For this part of the report we calculated the effective hole mass, effective electron mass and band gap of 15 crystals of space group R3m using PBE in Quantum ESPRESSO 7.5, and the results are collected in the table. The structures we used were relaxed beforehand with a different method, PBEsol. Only the mean atomic mass is not a calculated result here. It follows from the formula alone.

```
crystal     hole mass (mₑ)  electron mass (mₑ)  mean atomic mass (u)  band gap (eV)
AlGaSbAs              0.12                 0.1                    73           0.43
MgZn4Se5              0.28                 0.1                    68           1.45
Zn2TeS                0.21                 0.1                    73           0.37
Zn3GaInO6             0.97                 0.2                    43           1.11
Li2Mg2PN              0.38                 0.2                    18           0.68
ZnSiN2                0.59                 0.2                    30           0.74
ScAl2Ga2N5            0.70                 0.2                    31           2.64
Si3Ge5                0.12                 0.3                    56           0.52
Al4InP5               0.37                 0.3                    38           1.14
Mg3Al2O6              2.81                 0.4                    20           3.71
ZrHfPb2O6             0.85                 0.4                    78           3.09
Al5In2P7              0.36                 0.4                    42           1.16
Zn4PbSe5              0.43                 0.9                    86           0.68
HfTiPb2O6             0.61                 1.2                    74           2.60
ZrTiPb2O6             0.63                 1.2                    65           2.61
```

For the 5 crystals in the table that contain oxygen, the mean effective hole mass comes to 1.17 mₑ. For all the others it is 0.36 mₑ. In general, the effective hole mass and the band gap go up together, although not in every case.

Zn3GaInO6 and HfTiPb2O6 depart from this pattern. The effective hole mass is larger for Zn3GaInO6 (0.97 mₑ) than for HfTiPb2O6 (0.61 mₑ), yet the band gap of Zn3GaInO6, at 1.11 eV, is smaller than the 2.60 eV found for HfTiPb2O6. The same thing happens with ZnSiN2 and MgZn4Se5. Even though ZnSiN2 has the larger effective hole mass, at 0.59 mₑ versus 0.28 mₑ, its band gap is smaller: 0.74 eV for ZnSiN2 and 1.45 eV for MgZn4Se5.